# The change in volume per atom and maximum gap near the Fermi level of point defects in crystals that contain cadmium

The table below lists the change in volume per atom and maximum gap near the Fermi level of 12 point defects in crystals that contain cadmium, as calculated with r2SCAN in the unnamed code.

| crystal | crystal structure | defect | change in volume (%) | max. gap near the Fermi level (eV) |
|---|---|---|---|---|
| Mg6CdO7 | R-3m | 14.3% Cl | 24.070 | 0.878 |
| CdSnO3 | Pnma | 4.17% Se | 3.858 | 0.907 |
| BaCd2P2 | P-3m1 | Sn-doped, cell of 30 atoms | 2.222 | 0.618 |
| Cd2SiGeO6 | R3 | Ga-doped, cell of 40 atoms | 1.573 | 2.532 |
| AlCdBiTe | R3m | Br-doped, cell of 28 atoms | 1.231 | 0.295 |
| CdSiP2 | I-42d | Ge-doped, cell of 40 atoms | 0.188 | 0.822 |
| Cd2TeSe | P-4m2 | Ga-doped, cell of 32 atoms | -0.257 | 0.729 |
| CdSe | zinc blende | Au-doped, cell of 32 atoms | -0.727 | 0.707 |
| CdTe | P3_121 | Mn-doped, cell of 24 atoms | -0.875 | 0.568 |
| ZnCdSeS | P3m1 | Cu-doped, cell of 36 atoms | -0.964 | 1.132 |
| Cd8Se3S5 | P3m1 | 12.5% Al | -1.156 | 0.447 |
| CdCN2 | R-3m | 25% Ga | -3.995 | 1.108 |

Of all the crystals listed, Ga-doped Cd2SiGeO6 has the largest maximum gap near the Fermi level (2.532 eV) and Br-doped AlCdBiTe the smallest (0.295 eV). There is no obvious connection here between maximum gap near the Fermi level and change in volume per atom. The mean maximum gap near the Fermi level is 1.439 eV for the 3 crystals that contain oxygen and 0.714 eV for the rest of the table.